**Calculated density and lattice parameter a for crystals of space group R3**

Calculations with SevenNet-l3i5+D3(BJ) in SevenNet 0.13.0 were carried out for 16 crystals of space group R3, and the resulting density and lattice parameter a are tabulated below. Unlike the other values, the mean atomic mass is obtained from the formula alone.

```
crystal	density (g/cm³)	a (Å)	mean atomic mass (u)
AlGa3O6	5.78	4.9685	33.21
YAl3O6	4.55	5.0354	26.58
MgTi2NiO6	4.45	5.0593	27.47
Li2TaNbO6	5.96	5.1600	38.37
Ga3InO6	6.57	5.1662	42.00
Sc3GaO6	4.44	5.2658	30.06
Y2Al3GaIn2O12	5.56	5.3164	37.51
Sc2GaInO6	5.30	5.3176	37.04
LiTaNbAgO6	6.54	5.3518	48.47
ScGaIn2O6	6.15	5.3663	44.03
Al5InN6	4.15	5.5031	27.81
Na2NbBiO6	5.81	5.6179	44.39
AlGa2InS6	4.16	6.2366	47.36
Co4Si3Ge	7.47	6.2503	49.08
Co4SiGe3	8.58	6.4344	60.21
La5YO9	6.51	6.7161	61.83
```

A lattice parameter a of 6.7161 Å is calculated for La5YO9, the largest value in the table. The smallest, 4.9685 Å, belongs to AlGa3O6. Where the lattice parameter a is larger, the mean atomic mass is usually higher too.

An exception is Al5InN6: its lattice parameter a is larger than that of Ga3InO6 (5.5031 Å against 5.1662 Å), yet its mean atomic mass is lower (27.81 u against 42.00 u). For the 12 crystals that contain oxygen, the lattice parameter a averages 5.3618 Å. The remaining crystals average 6.1061 Å.